Calculated values of mean nearest-neighbour distance and minimum direct gap for films with (001) faces

I computed the mean nearest-neighbour distance and minimum direct gap of 8 films with (001) faces at the LDA level with VASP, and the table below summarizes the values.

| crystal | crystal structure | film | mean nearest-neighbour distance (Å) | minimum direct gap (eV) |
|---|---|---|---|---|
| Si5S2O8(001) | – | 9 Å, S at the surface | 1.66 | 2.806 |
| Ta2O5(001) | C2/m | 13.8 Å | 1.89 | 2.230 |
| Na4Br2O(001) | I4/mmm | 21.8 Å | 2.41 | 2.116 |
| TiO2(001) | I4_1/amd | 11.8 Å | 1.91 | 1.787 |
| Ba2SrS3(001) | – | 9 Å, Ba at the surface | 2.95 | 1.724 |
| LiBeAs(001) | P4/nmm | 12.1 Å | 2.41 | 1.167 |
| PbS(001) | – | 15 Å, Pb at the surface | 2.80 | 0.559 |
| Sn2Pb3S5(001) | – | 15 Å, Sn at the surface | 2.75 | 0.466 |

The mean nearest-neighbour distance and the minimum direct gap mostly move in opposite directions in this table: a larger mean nearest-neighbour distance usually goes with a smaller minimum direct gap. The tendency does not hold for Ba2SrS3(001) and Sn2Pb3S5(001). The mean nearest-neighbour distance of Ba2SrS3(001) is larger (2.95 Å, against 2.75 Å for Sn2Pb3S5(001)). Its minimum direct gap is larger (1.724 eV, against 0.466 eV).

Of the crystals in the table, Si5S2O8(001) has the largest minimum direct gap (2.806 eV) and Sn2Pb3S5(001) the smallest (0.466 eV). I find a mean minimum direct gap of 2.235 eV for the 4 crystals that contain oxygen, and 0.979 eV for the rest.